For 15 crystals with the zinc-blende structure we give the maximum zone-centre phonon frequency without LO shift and volume per atom. All values were computed with PET-MAD-S 1.6 using UPET.

| crystal | max. phonon at Γ, no LO shift (cm⁻¹) | volume per atom (Å³) |
|---|---|---|
| MgTe | 238.86 | 33.72 |
| GaBi | 186.24 | 32.11 |
| AgBr | 105.72 | 30.50 |
| CuTe | 191.26 | 24.92 |
| TaGe | 235.80 | 24.55 |
| GaAs | 259.60 | 22.82 |
| BeTe | 437.64 | 22.66 |
| PtGe | 227.98 | 21.56 |
| CuS | 287.00 | 17.23 |
| InN | 458.09 | 15.59 |
| BeS | 568.80 | 14.43 |
| RuN | 587.99 | 11.62 |
| CuO | 297.01 | 11.15 |
| FeN | 665.21 | 9.19 |
| BeO | 735.13 | 6.83 |

On the whole, the volume per atom is smaller where the maximum zone-centre phonon frequency without LO shift is higher. MgTe and CuTe go against this: MgTe has the higher maximum zone-centre phonon frequency without LO shift (238.86 cm⁻¹ against 191.26 cm⁻¹), yet its volume per atom is larger (33.72 Å³ against 24.92 Å³). The largest volume per atom belongs to MgTe (33.72 Å³) and the smallest to BeO (6.83 Å³). The mean volume per atom is 12.13 Å³ over the 3 crystals that contain nitrogen and 21.87 Å³ over the remainder.